# Density and volume per atom in crystals that contain arsenic

Here we look at 13 crystals that contain arsenic. The table shows their density and volume per atom. We calculated these values with LDA, using GPAW. One column is different from the others. The mean atomic mass comes from the formula, not from the calculations.

```
crystal                mean atomic mass (u)  density (g/cm³)  volume per atom (Å³)
Al3AsP2 (Cc)                             36             2.90                  20.8
AlAs (NiAs type)                         51             4.79                  17.7
Ga2In4Sb3As3 (Pmn2_1)                    99             5.80                  28.3
GaIn2AsP2 (I-4m2)                        73             5.07                  23.8
Al2InAs2P (Imm2)                         58             4.20                  23.0
B3AsN2 (R32)                             23             2.95                  12.7
In4SbAs3 (Pmm2)                         101             5.83                  28.7
AlGa2As3 (I-4m2)                         65             4.84                  22.4
AlGaBiAs (I2_12_12_1)                    95             6.03                  26.2
Ga5As4P (Imm2)                           68             5.16                  21.9
Ga4SbAs3 (P6_3mc)                        78             5.51                  23.6
NbAs2 (C2/m)                             81             7.74                  17.3
SnAs (rock salt)                         97             7.08                  22.7
```

Let us start with the volume per atom. In4SbAs3 has the largest volume per atom in the table, at 28.7 Å³. B3AsN2 has the smallest, at 12.7 Å³. The mean atomic mass and the volume per atom tend to move together. Where the mean atomic mass is higher, the volume per atom is usually larger too. A few crystals may not follow this.

Not every crystal follows this trend. Compare NbAs2 with Al2InAs2P. NbAs2 has the higher mean atomic mass of the two, 81 u against 58 u. Yet its volume per atom is smaller, 17.3 Å³ against 23.0 Å³. The table contains 3 crystals that contain antimony. For these, the mean volume per atom comes to 26.9 Å³. For all others it comes to 20.9 Å³.